SevenNet calculations with SevenNet-0+D3(BJ) supplied the substitution energy and distance to the site's neighbours of the 10 point defects in crystals that contain cadmium tabulated below.

| crystal | crystal structure | defect | substitution energy (eV) | mean distance to neighbours (Å) |
|---|---|---|---|---|
| Al2CdS4 | I-4 | Si-doped, cell of 35 atoms | 1.234 | 2.1548 |
| CdCl2 | R-3m | Al-doped, cell of 36 atoms | -1.538 | 2.3601 |
| ZnCd3Se4 | P-43m | V-doped, cell of 32 atoms | 0.711 | 2.4094 |
| Cd2SeS | Pm | P-doped, cell of 32 atoms | 1.630 | 2.4830 |
| CdHgSeS | R3m | In-doped, −1.5% biaxial strain in the (0001) plane, cell of 28 atoms | -1.182 | 2.5318 |
| Zn5CdTe5S | P3m1 | Cu-doped, cell of 48 atoms | 0.609 | 2.5411 |
| CdP2 | Pna2_1 | Pb-doped, cell of 24 atoms | 1.290 | 2.6711 |
| ZnCdTe2 | P3m1 | Mn-doped, cell of 36 atoms | 0.572 | 2.7049 |
| Cd8Se3S5 | P3m1 | Cl-doped, cell of 48 atoms | -0.449 | 2.7844 |
| BaCd2TeC | P3m1 | Sb-doped, cell of 30 atoms | 1.050 | 3.1842 |

Of the crystals listed, P-doped Cd2SeS has the highest substitution energy, 1.630 eV, and Al-doped CdCl2 the lowest, -1.538 eV. In this set, the distance to the site's neighbours does not follow the substitution energy in any recognizable way. Neutral defects are assumed throughout, with energies for atoms exchanged with the pure elements.